The mean nearest-neighbour distance, formation energy and density of 15 crystals of space group Pm were computed at the rVV10 level with the unnamed plane-wave code. The table below gives the results. The mean atomic masses were derived from the formulas alone.

```
crystal,mean atomic mass (u),mean nearest-neighbour distance (Å),formation energy (eV/atom),density (g/cm³)
W4Te7Se,142.3,2.720,-0.02,9.1
HfMoTe4,130.8,2.836,-0.41,7.5
ZrMo3Te8,116.7,2.804,-0.27,7.1
HgSnS2,95.9,2.826,-0.36,6.7
Nb4Te7Se,112.0,2.776,-0.42,6.7
Cd3SnTe2Se2,108.6,2.918,-0.37,6.5
SnPbSeS,109.2,2.907,-0.58,6.4
Ga2Bi2Te3S3,103.6,2.712,-0.30,6.2
VMo3Te4S4,81.5,2.538,-0.53,6.1
BiSb3Se4S2,95.4,2.830,-0.34,5.7
VMo3Te2S6,65.5,2.474,-0.71,5.3
TaNbMo2S8,60.2,2.455,-1.06,5.2
ZnGeSn2O4,54.9,2.063,-1.29,5.2
NbMoSeS3,60.7,2.474,-0.98,5.1
ZrTiSe2S4,53.2,2.390,-1.11,4.1
```

Across the table, the formation energy ranged from -1.29 eV/atom for ZnGeSn2O4 to -0.02 eV/atom for W4Te7Se. A higher mean atomic mass tended to go with a higher formation energy. HfMoTe4 (mean atomic mass 130.8 u, formation energy -0.41 eV/atom) and Ga2Bi2Te3S3 (mean atomic mass 103.6 u, formation energy -0.30 eV/atom) did not fit: the crystal with the higher mean atomic mass had the lower formation energy.